For 6 crystals that contain zinc I ran PBEsol+D3(BJ) calculations in GPAW 26.7.0. The table shows the resulting density of states near the Fermi level, mean nearest-neighbour distance and formation energy.

```
crystal  structure  DOS within 0.2 eV of the Fermi level (states/eV per atom)  mean nearest-neighbour distance (Å)  formation energy (eV/atom)
ZnSnAs2        R3m                                                      0.063                                2.467                      −0.069
ZnGeAsP       P3m1                                                      0.107                                2.331                      −0.069
SrZn5       P6/mmm                                                      0.356                                2.659                      −0.206
LiZn         Fd-3m                                                      0.293                                2.572                      −0.215
CaZn5       P6/mmm                                                      0.317                                2.615                      −0.235
LaZn5       P6/mmm                                                      0.372                                2.650                      −0.309
```

LaZn5 has the highest density of states near the Fermi level in the table at 0.372 states/eV per atom, and ZnSnAs2 has the lowest density of states near the Fermi level at 0.063 states/eV per atom. I see a tendency for a higher density of states near the Fermi level to come with a larger mean nearest-neighbour distance, with a few entries that don't follow it. One case that doesn't fit is ZnGeAsP compared with ZnSnAs2. The density of states near the Fermi level of ZnGeAsP is 0.107 states/eV per atom and that of ZnSnAs2 is 0.063 states/eV per atom, but the mean nearest-neighbour distance of ZnGeAsP (2.331 Å) is smaller than the 2.467 Å of ZnSnAs2.